**Results for crystals that contain ruthenium: formation energy, mean nearest-neighbour distance and density of states near the Fermi level**

I calculated the formation energy, mean nearest-neighbour distance and density of states near the Fermi level of 10 crystals that contain ruthenium with AM05, using SIESTA, and the values are collected below.

| crystal | structure | formation energy (eV/atom) | mean nearest-neighbour distance (Å) | DOS within 0.2 eV of the Fermi level (states/eV per atom) |
|---|---|---|---|---|
| TaRuSn2O6 | Pmm2 | -1.612 | 2.04 | 0.3 |
| YHfRu2 | P4/mmm | -0.506 | 2.81 | 0.4 |
| Sc2RuBiO6 | R3 | -2.197 | 2.06 | 0.5 |
| Fe2RuBiO6 | R3 | -1.066 | 1.98 | 0.5 |
| Ti2FeRuO6 | R3 | -2.110 | 1.94 | 0.6 |
| Ta3Ru2W | P4/mmm | -0.276 | 2.72 | 0.6 |
| Ta3AlRu2 | P4/mmm | -0.232 | 2.73 | 0.7 |
| NiRuWMo | Pmm2 | 0.036 | 2.64 | 0.9 |
| AgRhRu2 | P3m1 | 0.166 | 2.61 | 1.1 |
| AgRu | CsCl type | 0.897 | 2.69 | 1.5 |

The density of states near the Fermi level ranges from 0.3 states/eV per atom for TaRuSn2O6 to 1.5 states/eV per atom for AgRu. As a tendency, I see a higher formation energy in the crystals whose density of states near the Fermi level is higher. Compared with YHfRu2, Ti2FeRuO6 has a higher density of states near the Fermi level (0.6 states/eV per atom against 0.4 states/eV per atom) and still a formation energy that is lower (-2.110 eV/atom against -0.506 eV/atom). For the 4 crystals that contain oxygen, the density of states near the Fermi level averages 0.5 states/eV per atom, while the others average 0.9 states/eV per atom.